Using UPET with PET-MAD-S 1.6, I calculated the minimum optical phonon frequency and bulk modulus of 14 crystals that contain phosphorus, and these are the values.

```
crystal     structure  min. optical phonon at Γ (cm⁻¹)  bulk modulus (GPa)
RbPb2PBr2       P-6m2                            31.08                30.0
LiPbP        P4_2/mmc                          -141.16                38.3
Al2In4As5P       P3m1                            31.22                62.4
ZnPbP2          P-4m2                            64.18                64.3
Zn2HgSn3P6      P-4m2                            38.05                65.7
InBSbP           P3m1                            67.57                77.2
AlB3Sb2P2        Amm2                            73.79               104.6
AlB4As2P3         R3m                            88.67               121.9
B4SbAsP2         Pmm2                           134.80               142.3
Ru2PS2Br         P2_1                           145.51               146.2
Nb8AsP7            C2                           111.57               168.2
TaNb5P6            Cm                           112.13               169.2
TaNb6P7         P-6m2                            64.57               169.7
GaB3P2N2         Amm2                           168.47               169.9
```

Most crystals with a higher minimum optical phonon frequency also have a higher bulk modulus. This does not hold for B4SbAsP2 and TaNb6P7. With 134.80 cm⁻¹ against 64.57 cm⁻¹, B4SbAsP2 has the higher minimum optical phonon frequency, yet its bulk modulus is lower: 142.3 GPa against 169.7 GPa. The minimum optical phonon frequency ranges from -141.16 cm⁻¹ for LiPbP to 168.47 cm⁻¹ for GaB3P2N2. The 3 crystals that contain lead have a mean minimum optical phonon frequency of -15.30 cm⁻¹, the others one of 94.21 cm⁻¹. The minimum optical phonon frequency hardly separates ZnPbP2 (64.18 cm⁻¹) from TaNb6P7 (64.57 cm⁻¹), but the bulk modulus does, at 64.3 GPa and 169.7 GPa.

I list imaginary phonon frequencies as negative numbers in the table. Any such value means the structure is not stable as given. Whether every crystal here can be made is not something these calculations show. Some of them exist only on paper.